The following 21 crystals that contain nitrogen were calculated with GFN1-xTB. The program was tblite. The table shows their density, minimum direct gap and effective electron mass.

| crystal | structure | density (g/cm³) | minimum direct gap (eV) | electron mass (mₑ) |
|---|---|---|---|---|
| GaB7P4N4 | Pmm2 | 2.636 | 0.5 | 0.301 |
| Si5CN8 | R-3m | 3.710 | 0.6 | 0.524 |
| GaB4P2N3 | R3m | 3.724 | 0.8 | 0.481 |
| B5P3N2 | R3m | 3.028 | 0.8 | 0.559 |
| GaB5P2N4 | Amm2 | 2.768 | 0.8 | 0.404 |
| AlB3N4 | Pm | 2.977 | 0.9 | 0.589 |
| B2PN | Cmm2 | 2.170 | 1.2 | 0.791 |
| Si2SnN4 | Imma | 5.673 | 1.2 | 0.224 |
| TiSi5N8 | I-4 | 3.425 | 1.4 | 3.921 |
| B2PN | Pmm2 | 2.233 | 1.4 | 0.551 |
| B8AsN7 | Fmm2 | 2.749 | 1.8 | 0.563 |
| B8PN7 | Fmm2 | 2.288 | 2.1 | 0.594 |
| InB6N7 | Fmm2 | 3.209 | 2.2 | 0.803 |
| AlB3N4 | P-4m2 | 3.338 | 2.2 | 1.904 |
| B6P5N | Cm | 2.998 | 2.5 | 0.721 |
| Si5PbN8 | I-4 | 4.804 | 2.6 | 0.936 |
| Si5SnN8 | I-4 | 4.034 | 2.8 | 0.913 |
| Si2GeN4 | R3m | 4.640 | 2.9 | 0.599 |
| Si2CN4 | P2_1/m | 3.150 | 3.8 | 0.857 |
| InB3N4 | P-43m | 5.145 | 3.9 | 0.648 |
| Si2CN4 | Aea2 | 2.058 | 4.1 | 1.602 |

The effective electron mass reaches its maximum for TiSi5N8 and its minimum for Si2SnN4. The two values are 3.921 mₑ and 0.224 mₑ. A trend is visible. Crystals with a larger minimum direct gap mostly show a larger effective electron mass. Compare InB3N4 and TiSi5N8. The minimum direct gap of InB3N4 is larger, at 3.9 eV against 1.4 eV. Yet its effective electron mass is smaller: 0.648 mₑ against 3.921 mₑ.